# Minimum direct gap and electron affinity in a set of films that contain oxygen

For 18 films that contain oxygen, the table lists the minimum direct gap and electron affinity as computed with LDA. I ran all calculations in SIESTA.

```json
[
  {"crystal": "ZrHfO4(010)", "crystal structure": "Pc", "film": "10.1 Å", "minimum direct gap (eV)": 3.5, "electron affinity (eV)": 3.786},
  {"crystal": "Y3P3S2O10(100)", "crystal structure": "–", "film": "10 Å, S at the surface", "minimum direct gap (eV)": 2.6, "electron affinity (eV)": 2.735},
  {"crystal": "Sr2TiSnO6(100)", "crystal structure": "I4/m", "film": "11.1 Å", "minimum direct gap (eV)": 2.7, "electron affinity (eV)": 3.664},
  {"crystal": "TaVO5(010)", "crystal structure": "P2_1/m", "film": "9.3 Å", "minimum direct gap (eV)": 1.0, "electron affinity (eV)": 5.476},
  {"crystal": "Hf3Ta2O10(001)", "crystal structure": "–", "film": "8 Å, Ta at the surface", "minimum direct gap (eV)": 0.8, "electron affinity (eV)": 3.287},
  {"crystal": "Mg3Zn2O5(0001)", "crystal structure": "–", "film": "11 Å, Zn at the surface", "minimum direct gap (eV)": 2.4, "electron affinity (eV)": 3.952},
  {"crystal": "Zr2HfO6(010)", "crystal structure": "–", "film": "8 Å, Hf at the surface", "minimum direct gap (eV)": 2.3, "electron affinity (eV)": 1.691},
  {"crystal": "HfO2(010)", "crystal structure": "P2_1/c", "film": "10.4 Å", "minimum direct gap (eV)": 2.2, "electron affinity (eV)": 1.529},
  {"crystal": "Ca4SbPO(100)", "crystal structure": "I4mm", "film": "4.5 Å", "minimum direct gap (eV)": 1.7, "electron affinity (eV)": 0.640},
  {"crystal": "Bi2SeO2(101)", "crystal structure": "I4/mmm", "film": "3.7 Å", "minimum direct gap (eV)": 1.8, "electron affinity (eV)": 3.647},
  {"crystal": "ScInCdO4(11-20)", "crystal structure": "R3m", "film": "6.8 Å", "minimum direct gap (eV)": 1.7, "electron affinity (eV)": 4.146},
  {"crystal": "SrW2O6(010)", "crystal structure": "C2/m", "film": "17.6 Å", "minimum direct gap (eV)": 1.3, "electron affinity (eV)": 4.765},
  {"crystal": "SrWO4(001)", "crystal structure": "I4_1/a", "film": "11.8 Å", "minimum direct gap (eV)": 4.1, "electron affinity (eV)": 3.048},
  {"crystal": "Mg4CdO5(010)", "crystal structure": "Immm", "film": "6.5 Å", "minimum direct gap (eV)": 2.4, "electron affinity (eV)": 2.807},
  {"crystal": "ZrTiO4(001)", "crystal structure": "I4_1/a", "film": "10.4 Å", "minimum direct gap (eV)": 3.1, "electron affinity (eV)": 4.368},
  {"crystal": "CaSO4(001)", "crystal structure": "Cmcm", "film": "14.0 Å", "minimum direct gap (eV)": 6.5, "electron affinity (eV)": 1.369},
  {"crystal": "GeO2(100)", "crystal structure": "rutile", "film": "11.2 Å", "minimum direct gap (eV)": 1.8, "electron affinity (eV)": 6.671},
  {"crystal": "Hf3Si2O10(001)", "crystal structure": "–", "film": "8 Å, Si at the surface", "minimum direct gap (eV)": 3.2, "electron affinity (eV)": 4.156}
]
```

In terms of electron affinity, GeO2(100) (6.671 eV) and Ca4SbPO(100) (0.640 eV) mark the two ends of the set. In these data, knowing the minimum direct gap of a crystal says little about its electron affinity.